### Crystals that contain sulfur and their calculated Grüneisen parameter, entropy at 298 K and electronic permittivity

The table below lists the Grüneisen parameter, entropy at 298 K and electronic permittivity of 9 crystals that contain sulfur, calculated with PBEsol in VASP.

| crystal | Grüneisen parameter at 300 K | entropy at 298 K (J/(K·mol of atoms)) | electronic relative permittivity |
|---|---|---|---|
| CsLaS2 (R-3m) | 1.33 | 39.7 | 4.967 |
| SrS (rock salt) | 1.45 | 34.0 | 4.869 |
| BeS (wurtzite) | 0.79 | 15.2 | 5.407 |
| Na3LuY2S6 (C2/m) | 1.40 | 30.9 | 5.430 |
| K2Li2TeS (Imma) | 1.40 | 34.7 | 4.195 |
| AlGaCdS4 (I-4) | 0.56 | 28.9 | 5.732 |
| MgZn2Se2S (I-4m2) | 0.66 | 33.2 | 6.012 |
| Ga2CdS4 (I-4) | 0.58 | 30.5 | 6.099 |
| K2Li2SeS (Imma) | 1.36 | 31.6 | 3.936 |

The electronic permittivity and the Grüneisen parameter broadly move in opposite directions. Crystals with a higher electronic permittivity mostly have a smaller Grüneisen parameter. One departure from the trend: SrS has a higher electronic permittivity than K2Li2SeS (4.869 versus 3.936), while its Grüneisen parameter is larger (1.45 versus 1.36). Likewise, Na3LuY2S6 has a higher electronic permittivity than CsLaS2 (5.430 compared with 4.967), while the Grüneisen parameter of Na3LuY2S6, 1.40, is larger than the 1.33 found for CsLaS2. The electronic permittivity ranges from 3.936 for K2Li2SeS to 6.099 for Ga2CdS4. Some of the crystals considered exist only on paper, and calculations of this type do not indicate which of them can be made.